### Table of crystals of space group I-42m that contain oxygen with their lattice parameters c

Here are 17 crystals of space group I-42m that contain oxygen with their lattice parameters c. The values come from PBE calculations run in the unnamed code. The mean atomic mass isn't a calculated result. It follows directly from the formula.

| crystal | c (Å) | mean atomic mass (u) |
|---|---|---|
| SrRu2PbO6 | 8.066 | 59 |
| SrCaHf2O6 | 8.303 | 58 |
| SrNb2PbO6 | 8.169 | 58 |
| VAg3O4 | 9.929 | 55 |
| BaCaSn2O6 | 8.354 | 51 |
| ZrSn3O8 | 10.942 | 48 |
| SrCaSn2O6 | 8.279 | 46 |
| Zr3SnO8 | 10.656 | 43 |
| Na3BiO4 | 10.263 | 43 |
| LuYAl2O6 | 7.443 | 41 |
| SrTi2SnO6 | 7.923 | 40 |
| Zr2TiSnO8 | 10.605 | 40 |
| Zr3GeO8 | 10.585 | 40 |
| MgZn3O4 | 9.226 | 36 |
| SrCaTi2O6 | 7.882 | 32 |
| ZrTi3O8 | 10.634 | 30 |
| Na3VO4 | 9.596 | 23 |

The lattice parameter c and the mean atomic mass don't appear to be related in any obvious way here. Split the table by whether the crystals contain zirconium: the 5 that do average 10.684 Å in lattice parameter c, the others 8.619 Å.